## Density, formation energy and mean nearest-neighbour distance of crystals that contain hafnium

This table gives calculated density, formation energy and mean nearest-neighbour distance of 13 crystals that contain hafnium. The calculations were done with r2SCAN in VASP 6.6.1. Mean atomic masses are taken from the formulas, not from the calculations.

| crystal | structure | density (g/cm³) | mean atomic mass (u) | formation energy (eV/atom) | mean nearest-neighbour distance (Å) |
|---|---|---|---|---|---|
| HfSiO4 | P-4m2 | 7.42 | 45.1 | −2.899 | 1.86 |
| BaHfTi2O6 | P4/mmm | 7.11 | 50.8 | −3.006 | 2.07 |
| Zr2HfTiN2 | Amm2 | 8.07 | 72.8 | −1.403 | 2.18 |
| Hf2TaNbN4 | P3m1 | 12.90 | 85.9 | −1.600 | 2.21 |
| Hf3O | R-3c | 13.47 | 137.9 | −1.514 | 2.23 |
| Zr3Hf3O2 | P1 | 9.98 | 105.1 | −1.531 | 2.24 |
| ZrHfC2 | Cm | 9.56 | 73.4 | −1.123 | 2.32 |
| HfVNiPt5Si8 | Pm | 10.30 | 93.0 | −0.545 | 2.42 |
| ZrHfSe2S2 | P1 | 4.23 | 82.0 | −1.353 | 2.43 |
| Hf3Co2Si3 | Cmcm | 10.28 | 92.2 | −0.828 | 2.43 |
| ZrHf2AsC | R3m | 10.01 | 107.0 | −0.765 | 2.46 |
| YHfNi4 | F-43m | 9.77 | 83.7 | −0.369 | 2.60 |
| HfMoSi2 | Pmm2 | 8.56 | 82.7 | −0.309 | 2.63 |

Mean nearest-neighbour distance and formation energy mostly change together, with larger mean nearest-neighbour distances going along with higher formation energies. The trend does not always hold. Zr3Hf3O2 has a larger mean nearest-neighbour distance than Zr2HfTiN2 (2.24 Å against 2.18 Å), yet its formation energy is lower: −1.531 eV/atom compared with −1.403 eV/atom. Crystals that contain oxygen, 4 in number, average −2.237 eV/atom in formation energy, compared with −0.922 eV/atom for the rest. HfMoSi2 has the highest formation energy in the table (−0.309 eV/atom), and BaHfTi2O6 has the lowest formation energy (−3.006 eV/atom).